Table of minimum optical phonon frequency and formation energy for crystals of space group R3m that contain carbon

This section collects minimum optical phonon frequency and formation energy for 9 crystals of space group R3m that contain carbon. All values are my own PBE results from the unnamed code.

```
crystal    min. optical phonon at Γ (cm⁻¹)  formation energy (eV/atom)
GePb2C                                40.0                      0.9863
Si2Ge5C3                              50.2                      0.4897
GeSn2C                                56.4                      0.6494
Si7SnC8                               78.6                     -0.0621
TiZnSeC                               81.4                     -0.0243
TiZnCS                                98.1                     -0.1537
ZrHfAl4C5                             98.9                     -0.4421
Si4SnC5                              100.1                      0.0527
TaWSiC                               122.5                     -0.1463
```

I see a general tendency for the minimum optical phonon frequency to decrease as the formation energy increases. Si4SnC5 and Si7SnC8 go against this: Si4SnC5 has the higher formation energy of the two (0.0527 eV/atom against -0.0621 eV/atom), yet its minimum optical phonon frequency is higher (100.1 cm⁻¹ against 78.6 cm⁻¹). The minimum optical phonon frequency ranges from 40.0 cm⁻¹ for GePb2C to 122.5 cm⁻¹ for TaWSiC. Mean minimum optical phonon frequency: 48.9 cm⁻¹ for the 3 crystals that contain germanium, 96.6 cm⁻¹ for the rest.